This table collects 6 crystals of space group P4mm that contain oxygen together with their band gaps. The values come from calculations with LDA, run in Elk 10.4.9. Keep in mind that the structures were first relaxed with PBEsol, and only then were the values calculated with another method. The mean atomic mass is worked out from the formula, not from the calculations.

```
crystal  mean atomic mass (u)  band gap (eV)
SrHfO3                  62.82          3.654
PbZrO3                  69.28          2.130
BaTiO3                  46.64          1.792
PbTiO3                  60.61          1.662
AlCuO2                  30.63          0.000
InCuO2                  52.59          0.000
```

There is a tendency here: a larger band gap usually goes along with a higher mean atomic mass. SrHfO3 and PbZrO3 go against this. With 3.654 eV, SrHfO3 has the larger band gap (for PbZrO3 it is 2.130 eV), but the mean atomic mass of SrHfO3, 62.82 u, is lower than that of PbZrO3, 69.28 u.